## Band gap, ionisation energy and electron affinity of films with (100) faces

The table below lists band gap, ionisation energy and electron affinity for 8 films with (100) faces, calculated with SCAN in VASP. All structures had been relaxed with PBEsol before these calculations.

```
crystal,crystal structure,film,band gap (eV),ionisation energy (eV),electron affinity (eV)
RbLiSe(100),P4/nmm,16.0 Å,2.680,4.117,1.436
AlIn4As3P2(100),C2,18.7 Å,1.152,4.636,3.484
OsSbSe(100),P2_1/c,11.7 Å,0.220,4.883,4.662
Al2Ga2InP5(100),Imm2,7.8 Å,1.357,5.566,4.209
BaBiBrO2(100),I4mm,4.1 Å,2.977,5.755,2.778
Al2O3(100),C2/m,11.5 Å,5.148,7.289,2.142
TiO2(100),C2/m,17.5 Å,3.155,7.843,4.688
SiO2(100),P4_12_12,7.5 Å,6.306,8.464,2.159
```

At the top of the band gap range is SiO2(100) with 6.306 eV. At the bottom is OsSbSe(100) with 0.220 eV. Ionisation energy generally follows band gap: crystals whose band gap is larger mostly have a higher ionisation energy. RbLiSe(100) and OsSbSe(100) do not fit this pattern. Band gap is larger for RbLiSe(100) (2.680 eV against 0.220 eV), while its ionisation energy is lower (4.117 eV against 4.883 eV). The 4 entries that contain oxygen have an average band gap of 4.396 eV, compared with 1.352 eV for all other entries.